We report the density and formation energy of 18 crystals that contain tin. The values were obtained from LDA calculations in VASP.

| crystal | structure | density (g/cm³) | formation energy (eV/atom) |
|---|---|---|---|
| Si2GeSn2 | Imm2 | 4.749 | 0.128 |
| Mn3Fe3Sn2 | P-6m2 | 9.253 | 0.099 |
| CsSn4As3 | P4/mmm | 5.705 | -0.058 |
| MgSn | Pmmn | 5.132 | -0.120 |
| AgAu3Sn4 | R3 | 11.681 | -0.124 |
| CuAuSn2 | Imm2 | 10.379 | -0.141 |
| GeSnTeS | P4/mmm | 5.806 | -0.149 |
| CoNiSn4 | R-3m | 8.698 | -0.217 |
| Ni5CuSn6 | P-3m1 | 8.960 | -0.288 |
| SnPb2TeSe2 | I4/mmm | 7.949 | -0.432 |
| Mg2SnPBr3 | P4/mmm | 4.276 | -1.011 |
| Be2SiSnN4 | Aem2 | 4.868 | -1.013 |
| Ba6PtSnO2 | P4/mmm | 6.573 | -1.410 |
| Ba5SrSnPbO2 | P4/mmm | 6.217 | -1.585 |
| ZnCdSn2O6 | R3 | 7.173 | -1.811 |
| SnSiO4 | Pc | 3.830 | -2.367 |
| CaSnO3 | R3m | 5.314 | -2.495 |
| Ba2TaSnO6 | P4/mmm | 7.687 | -2.960 |

The density is highest for AgAu3Sn4 and lowest for SnSiO4. We find no clear link between the density and the formation energy in this set. A mean density of 4.482 g/cm³ is found for the 3 crystals that contain silicon, while the other crystals average 7.387 g/cm³.